### Calculated volume per atom and maximum atomic spin moment, crystals that contain antimony

For 13 crystals that contain antimony I ran PBE+U calculations in VASP 6.6.1. The table gives the resulting volume per atom and maximum atomic spin moment.

```
crystal	structure	volume per atom (Å³)	max. spin moment of an atom (μB)
Gd3Ni8Sb4	Fm-3m	17.0	6.91
Gd2Mn3Sb4S12	Cm	21.9	6.87
Mn2Cu3SbO6	C2/m	13.4	4.61
Mn3Co2SbO8	R-3m	12.1	4.42
Al7FeSb4O18	P2	12.3	4.30
CaFe2Sb3O8	Ama2	16.3	4.29
Li3Fe3SbO8	C2/m	10.7	4.29
FeCo4SbO8	C2/m	11.5	4.27
YCr2SbO6	C2/c	12.7	3.72
LaMnSbO6	P-31c	13.6	3.10
BaCo2Sb2O7	C2	18.5	2.93
VCd2SbO6	Cmc2_1	14.0	1.84
La5NiSb3O16	P-1	13.9	1.79
```

Gd3Ni8Sb4 has the largest maximum atomic spin moment in the table, 6.91 μB. La5NiSb3O16 has the smallest, 1.79 μB. I find no clear relation between the volume per atom and the maximum atomic spin moment in this table. Not all of these crystals are known to be makeable. Some are only hypothetical, and calculations like these do not settle the question.